# Point defects in crystals that contain calcium: distance to the site's neighbours and change in volume per atom

Values for distance to the site's neighbours and change in volume per atom of 17 point defects in crystals that contain calcium come from PET-OMat-S calculations run in UPET 0.3.1.

| crystal | crystal structure | defect | mean distance to neighbours (Å) | change in volume (%) |
|---|---|---|---|---|
| CaMnSi | P4/nmm | 25% Al | 2.49 | 3.692 |
| Ca2Nb2O7 | Fd-3m | Zr-doped, cell of 44 atoms | 2.09 | 0.797 |
| CaWO4 | I4_1/a | 25% Mg | 2.37 | -4.218 |
| CaZn3O4 | R3m | 25% F | 2.21 | 7.498 |
| CaZrTa2O8 | C2 | W-doped, cell of 24 atoms | 1.95 | 0.400 |
| CaMnO3 | Pnma | 8.33% N | 1.96 | 1.477 |
| Ca2In2O5 | Ima2 | Sn-doped, cell of 36 atoms | 2.03 | 0.420 |
| CaPbH4 | Pmn2_1 | La-doped, cell of 24 atoms | 2.42 | 2.880 |
| CaTi2S4 | P2/m | 25% Pb | 2.77 | 7.786 |
| CaHgGeSb2 | P-6m2 | 25% Sc | 3.52 | -0.054 |
| CaO2 | C2/c | Sr-doped, cell of 54 atoms | 2.53 | 1.074 |
| CaV2O6 | C2/m | 25% Mo | 1.92 | -0.025 |
| Ca2In8Ag | P4/mmm | Ge-doped, cell of 44 atoms | 3.32 | -0.653 |
| Ba2CaWO6 | I4/m | K-doped, cell of 30 atoms | 3.05 | -0.013 |
| CaMg2Bi2 | P-3m1 | In-doped, cell of 30 atoms | 3.05 | 0.750 |
| CaNi2Si | P6_3/mmc | Zn-doped, cell of 32 atoms | 2.48 | 1.152 |
| CaNi4Si2Pb | P-6m2 | Cu-doped, cell of 32 atoms | 2.50 | 0.512 |

There is no clear relation between the change in volume per atom and the distance to the site's neighbours in this table. CaTi2S4 with 25% Pb has the largest change in volume per atom (7.786 %), CaWO4 with 25% Mg the smallest (-4.218 %).